## Calculated volume per atom, density and effective hole mass of crystals that contain aluminium

This section reports volume per atom, density and effective hole mass of 12 crystals that contain aluminium, computed with AM05 in VASP. The mean atomic mass requires no calculation beyond the formula of each crystal.

```
crystal,structure,volume per atom (Å³),density (g/cm³),hole mass (mₑ),mean atomic mass (u)
Al3InSb2AsP,Cm,26.62,4.3,0.167,68.15
Al3SbAs2,I-4m2,25.04,3.9,0.207,58.76
AlSb,wurtzite,29.48,4.2,0.212,74.37
ScAlN2,R-3m,9.75,4.3,0.477,24.99
GaAl3N4,P-43m,10.69,4.0,0.634,25.84
AlN,wurtzite,10.45,3.3,0.661,20.49
LaScAl2O6,P4/mmm,10.09,5.5,0.763,33.38
AlBN2,P3m1,8.20,3.3,0.843,16.45
Al4GaBN6,P3m1,9.88,3.8,0.848,22.71
LuScAl2O6,I-42m,9.50,6.5,1.042,36.99
YV2AlO8,I-4,10.50,4.6,1.673,28.81
AlInB2O6,R-3,9.19,4.7,2.622,25.94
```

The effective hole mass ranges from 0.167 mₑ for Al3InSb2AsP to 2.622 mₑ for AlInB2O6. The effective hole mass and the volume per atom broadly move in opposite directions: a larger effective hole mass usually comes with a smaller volume per atom. A counterexample is YV2AlO8 against ScAlN2: its effective hole mass is larger (1.673 mₑ against 0.477 mₑ), but its volume per atom of 10.50 Å³ is larger than the 9.75 Å³ of ScAlN2. The 4 crystals that contain oxygen have a mean effective hole mass of 1.525 mₑ. For the others the mean is 0.506 mₑ.